Here we look at 16 crystals that contain boron. The table shows their longitudinal speed of sound, Poisson's ratio, bulk modulus and formation energy. We calculated these values with PBEsol, using the unnamed plane-wave code.

| crystal | longitudinal speed of sound (km/s) | Poisson's ratio | bulk modulus (GPa) | formation energy (eV/atom) |
|---|---|---|---|---|
| Al2Ga3In2BP8 (Pm) | 6.2 | 0.265 | 84.21 | -0.2886 |
| Al2GaB3As6 (P3m1) | 6.0 | 0.240 | 90.70 | 0.0194 |
| AlInB2P4 (Amm2) | 7.3 | 0.254 | 107.93 | -0.0900 |
| AlB3As2P2 (R3m) | 7.1 | 0.293 | 120.81 | -0.0779 |
| SrB2C2 (I4/mcm) | 8.3 | 0.210 | 134.47 | -0.3073 |
| B5SbAs3P (R3m) | 7.6 | 0.157 | 135.41 | 0.0314 |
| Sc3Al3GaIn4BN12 (P3) | 7.1 | 0.319 | 165.01 | -0.8135 |
| HfTiB2 (P4/mmm) | 6.0 | 0.284 | 177.93 | -0.3455 |
| B6P5N (P31m) | 11.8 | 0.145 | 190.19 | -0.4152 |
| ThMoB4 (Cmmm) | 7.3 | 0.172 | 235.17 | -0.6206 |
| ThWB4 (Cmmm) | 6.8 | 0.171 | 244.65 | -0.5851 |
| TiB2 (P6/mmm) | 11.7 | 0.122 | 266.18 | -1.1300 |
| HfNbB4 (P6/mmm) | 8.1 | 0.169 | 281.49 | -0.9372 |
| TiNbB4 (P6/mmm) | 10.3 | 0.157 | 284.00 | -0.9760 |
| TaB2 (P6/mmm) | 7.0 | 0.227 | 318.60 | -0.7130 |
| Mo5B6 (Cmmm) | 8.4 | 0.242 | 328.12 | -0.5158 |

- The formation energy is highest for B5SbAs3P. Its value is 0.0314 eV/atom. The formation energy is lowest for TiB2. Its value is -1.1300 eV/atom.
- The bulk modulus and the formation energy tend to move in opposite directions. Where the bulk modulus is higher, the formation energy is usually lower. A few crystals may not follow this.
- Not every crystal follows this trend. Compare B5SbAs3P with Al2Ga3In2BP8. B5SbAs3P has the higher bulk modulus of the two, 135.41 GPa against 84.21 GPa. Yet its formation energy is higher, 0.0314 eV/atom against -0.2886 eV/atom.
- Now split the table into two groups. 3 crystals contain arsenic. Their mean formation energy is -0.0090 eV/atom. The remaining crystals have a mean formation energy of -0.5952 eV/atom.